## Films that contain iodine: calculated electron affinity, ionisation energy and surface energy

For 12 films that contain iodine, the table reports the electron affinity, ionisation energy and surface energy. All entries come from PBE calculations that we run in GPAW 26.7.0.

```
crystal,crystal structure,film,electron affinity (eV),ionisation energy (eV),surface energy (J/m²)
Na5I2Cl3(100),C2/m,12.3 Å,2.96,6.670,0.221
Na3I2Cl(11-20),P-3m1,6.6 Å,2.46,5.547,0.206
BiSI(010),Pnma,8.3 Å,3.84,5.975,0.186
CsRbI2(11-20),R-3m,5.4 Å,1.70,5.414,0.123
CsI(110),CsCl type,9.9 Å,1.63,4.906,0.106
LiBiI4(110),Imma,9.4 Å,4.39,6.237,0.092
Cs2IF(11-20),R-3m,7.2 Å,1.68,4.922,0.089
AgIO4(110),I-42m,7.4 Å,6.05,6.661,0.062
Cs2PtI3Cl3(11-20),R3m,8.0 Å,4.60,6.004,0.060
Cs6IClO2(11-20),P-6m2,16.2 Å,1.12,2.368,0.058
SrI2(100),Pnma,6.3 Å,2.42,6.415,0.055
Ag2IBr(100),P4/nmm,4.3 Å,3.70,5.658,0.008
```

The electron affinity and the ionisation energy follow a common trend: where the electron affinity is larger, the ionisation energy is usually higher too. One exception is Cs2PtI3Cl3(11-20): its electron affinity is larger than that of Na5I2Cl3(100) (4.60 eV against 2.96 eV), yet its ionisation energy is lower (6.004 eV against 6.670 eV). Of all entries, AgIO4(110) shows the largest electron affinity, at 6.05 eV, while Cs6IClO2(11-20) shows the smallest electron affinity, at 1.12 eV.